The mean nearest-neighbour distance, density and band gap of crystals of space group P-3m1

The table lists the mean nearest-neighbour distance, density and band gap of 19 crystals of space group P-3m1, calculated with MS2 in VASP.

```
crystal   mean nearest-neighbour distance (Å)  density (g/cm³)  band gap (eV)
CoCuSn2                                 2.539              8.7           0.00
Li2ZrN2                                 2.109              4.4           1.96
Cs2PtC2                                 2.232              5.5           1.23
Li2HfN2                                 2.085              7.5           2.07
In3Ni2                                  2.611              8.9           0.00
SrMg2N2                                 2.274              3.8           2.11
Li2SnN2                                 2.087              5.4           2.36
CaMg2N2                                 2.209              3.0           2.41
CuAu5Sn6                                2.733             11.4           0.00
Mg3Sb2                                  2.876              4.1           0.25
Y2O3                                    2.265              5.6           4.49
CaMg2Sb2                                2.930              3.9           0.97
FeMo2                                   2.594              9.7           0.00
In3Pd2                                  2.741              9.4           0.00
In3Pt2                                  2.725             12.4           0.00
Ni5CuSn6                                2.533              8.8           0.00
Mg2CdN2                                 2.175              5.0           0.54
Sc2InN3                                 2.263              5.8           1.35
Cd3Pd2                                  2.732              9.4           0.00
```

Crystals with a larger mean nearest-neighbour distance tend to have a smaller band gap. The trend does not hold for CaMg2Sb2 and CoCuSn2. Although the mean nearest-neighbour distance of CaMg2Sb2 is larger (2.930 Å versus 2.539 Å), its band gap, 0.97 eV, is larger than that of CoCuSn2, 0.00 eV. A nearly equal mean nearest-neighbour distance does not imply a similar band gap: SrMg2N2 and Y2O3 show 2.274 Å and 2.265 Å, but 2.11 eV and 4.49 eV. CaMg2Sb2 has the largest mean nearest-neighbour distance in the table at 2.930 Å, while Li2HfN2 has the smallest at 2.085 Å.